Calculated maximum zone-centre phonon frequency without LO shift, bulk modulus and elastic constant C13 for crystals that contain nitrogen

I used MACE with MACE-MPA-0 to calculate the maximum zone-centre phonon frequency without LO shift, bulk modulus and elastic constant C13 of the 10 crystals that contain nitrogen in this table.

| crystal | structure | max. phonon at Γ, no LO shift (cm⁻¹) | bulk modulus (GPa) | C13 (GPa) |
|---|---|---|---|---|
| ZrTaNb2N4 | R-3m | 486.32 | 316 | 296.13 |
| HfTi5N6 | P-31m | 568.49 | 270 | 156.91 |
| HfMo2CN2 | P-3m1 | 475.06 | 274 | 192.62 |
| LuInN2 | P4/mmm | 465.83 | 179 | 99.64 |
| Ga2CuSiN4 | P-6m2 | 622.01 | 169 | 84.90 |
| ZrMoN2 | R-3m | 430.34 | 225 | 188.06 |
| Nb2WCN2 | P3m1 | 503.66 | 352 | 230.17 |
| Sc2Al2As3N | I4/mmm | 612.85 | 89 | 44.62 |
| Hf2VN3 | I4/mmm | 595.50 | 264 | 176.61 |
| TiTaNbN3 | I4mm | 527.90 | 285 | 183.28 |

On the whole, the elastic constant C13 is higher where the bulk modulus is higher. HfTi5N6 and ZrMoN2 go against this. HfTi5N6 has the higher bulk modulus of the two, 270 GPa compared with 225 GPa, but its elastic constant C13, 156.91 GPa, is lower than the 188.06 GPa of ZrMoN2. Nb2WCN2 has the highest bulk modulus in the table, 352 GPa, and Sc2Al2As3N has the lowest bulk modulus, 89 GPa.